**Table of maximum zone-centre phonon frequency without LO shift and volume per atom for crystals of space group Pm-3m**

We calculate the maximum zone-centre phonon frequency without LO shift and volume per atom of 19 crystals of space group Pm-3m with PET-OMat-S in UPET, and the table below gives the results. We add the mean atomic mass from the formula. It is not a result of the calculations.

<table>
<tr><th>crystal</th><th>max. phonon at Γ, no LO shift (cm⁻¹)</th><th>mean atomic mass (u)</th><th>volume per atom (Å³)</th></tr>
<tr><td>Mg3ZnO4</td><td>503.4</td><td>25</td><td>9.8</td></tr>
<tr><td>NbSi3N4</td><td>481.8</td><td>29</td><td>10.2</td></tr>
<tr><td>Mn3ZnN</td><td>604.6</td><td>49</td><td>11.0</td></tr>
<tr><td>HfCo3C</td><td>555.9</td><td>73</td><td>11.2</td></tr>
<tr><td>Fe3HgC</td><td>550.7</td><td>76</td><td>11.8</td></tr>
<tr><td>Fe3NiP</td><td>580.0</td><td>51</td><td>14.1</td></tr>
<tr><td>V8Co3Ni</td><td>277.1</td><td>54</td><td>14.3</td></tr>
<tr><td>CoW15</td><td>214.4</td><td>176</td><td>15.9</td></tr>
<tr><td>TiTa3P4</td><td>342.2</td><td>89</td><td>16.0</td></tr>
<tr><td>AlFe3Ge</td><td>476.3</td><td>53</td><td>16.4</td></tr>
<tr><td>Sc4Se3S</td><td>245.5</td><td>56</td><td>19.9</td></tr>
<tr><td>Sc3SnB</td><td>494.9</td><td>53</td><td>20.2</td></tr>
<tr><td>Ca3SbN</td><td>309.9</td><td>51</td><td>23.1</td></tr>
<tr><td>Ca3BiN</td><td>286.4</td><td>69</td><td>23.8</td></tr>
<tr><td>Pb4SeS3</td><td>98.3</td><td>125</td><td>27.9</td></tr>
<tr><td>Sr3PCl3</td><td>216.5</td><td>57</td><td>31.7</td></tr>
<tr><td>Ca3BiP</td><td>344.2</td><td>72</td><td>31.9</td></tr>
<tr><td>Ba3AsN</td><td>115.8</td><td>100</td><td>33.0</td></tr>
<tr><td>Ca3BiAs</td><td>293.6</td><td>81</td><td>33.8</td></tr>
</table>

The volume per atom tends to fall as the maximum zone-centre phonon frequency without LO shift rises: where the maximum zone-centre phonon frequency without LO shift is higher, the volume per atom is mostly smaller. Ca3BiP and CoW15 go against this tendency. The maximum zone-centre phonon frequency without LO shift of Ca3BiP is higher (344.2 cm⁻¹ against 214.4 cm⁻¹), yet its volume per atom is larger (31.9 Å³ against 15.9 Å³). A second exception involves Sc3SnB and V8Co3Ni: Sc3SnB has the higher maximum zone-centre phonon frequency without LO shift (494.9 cm⁻¹ against 277.1 cm⁻¹), yet its volume per atom is larger than that of V8Co3Ni (20.2 Å³ against 14.3 Å³).